We calculated the volume per atom and density of 7 crystals that contain rubidium with LDA in VASP. The results are collected in the table.

```
crystal            structure  volume per atom (Å³)  density (g/cm³)
Rb3Cd             Cu3Au type                 50.58            3.027
Rb3Hg                  Fm-3m                 47.66            3.981
RbBr               CsCl type                 31.33            4.382
RbCl               CsCl type                 27.20            3.691
Rb2NaGaCl6             Fm-3m                 24.27            3.259
RbCdCO3F               P-6m2                 13.80            4.760
RbTeO3      cubic perovskite                 13.58            6.385
```

In this set, RbTeO3 has the smallest volume per atom, 13.58 Å³, and Rb3Cd the largest, 50.58 Å³. Crystals with a higher density mostly have a smaller volume per atom. Rb3Hg and Rb2NaGaCl6 run against this tendency. The density is 3.981 g/cm³ for Rb3Hg and 3.259 g/cm³ for Rb2NaGaCl6, but the volume per atom of Rb3Hg, 47.66 Å³, is larger than that of Rb2NaGaCl6, 24.27 Å³. Because its mean atomic mass of 114.25 u exceeds the 47.63 u of Rb2NaGaCl6, Rb3Hg has the higher density, although its volume per atom is larger.